## Minimum direct gap, surface energy and electron affinity of films with (11-20) faces

Below are the minimum direct gap, surface energy and electron affinity of 17 films with (11-20) faces. All values were calculated with PBE, using Quantum ESPRESSO 7.5.

| crystal | crystal structure | film | minimum direct gap (eV) | surface energy (J/m²) | electron affinity (eV) |
|---|---|---|---|---|---|
| TiSiC2(11-20) | P3m1 | 6.4 Å | 0.91 | 1.94 | 3.626 |
| InAlN2(11-20) | R3m | 10.0 Å | 0.97 | 1.32 | 4.327 |
| ScGaO3(11-20) | R-3 | 10.4 Å | 3.10 | 1.24 | 3.472 |
| AlGaAg2O4(11-20) | P-3m1 | 4.5 Å | 1.18 | 1.04 | 4.216 |
| La3LuO6(11-20) | P3m1 | 5.8 Å | 2.57 | 0.98 | 1.368 |
| TiHgN2(11-20) | P3m1 | 3.4 Å | 1.66 | 0.87 | 2.839 |
| ZnBeO2(11-20) | P3m1 | 5.9 Å | 2.57 | 0.47 | 3.568 |
| Al3GaSb4(11-20) | R3m | 4.4 Å | 1.45 | 0.43 | 3.701 |
| InAs(11-20) | wurtzite | 8.7 Å | 1.01 | 0.38 | 4.088 |
| Ga2In3As3P2(11-20) | R3m | 4.2 Å | 1.83 | 0.38 | 3.630 |
| HgAs2O6(11-20) | P-31m | 7.4 Å | 2.14 | 0.37 | 5.119 |
| NaS(11-20) | P6_3/mmc | 4.5 Å | 1.83 | 0.33 | 2.109 |
| MgZn4Se4S(11-20) | R3m | 8.1 Å | 2.08 | 0.32 | 3.786 |
| Zn3TeSeS(11-20) | P3m1 | 6.1 Å | 1.91 | 0.27 | 3.704 |
| MgCdTe2(11-20) | P3m1 | 9.3 Å | 1.98 | 0.22 | 3.661 |
| Cs2O(11-20) | R-3m | 6.4 Å | 0.63 | 0.16 | 1.624 |
| CuCl(11-20) | wurtzite | 3.8 Å | 1.58 | 0.03 | 3.284 |

In the table, ScGaO3(11-20) has the largest minimum direct gap, at 3.10 eV, and Cs2O(11-20) has the smallest minimum direct gap, at 0.63 eV. For these crystals, the electron affinity gives no clear indication of the minimum direct gap. The electron affinity is almost equal for TiSiC2(11-20) and MgCdTe2(11-20), at 3.626 eV and 3.661 eV. Their minimum direct gap differs clearly: 0.91 eV against 1.98 eV. Of the crystals in the table, 3 contain aluminium. Their mean minimum direct gap is 1.20 eV, against 1.84 eV for the remaining ones.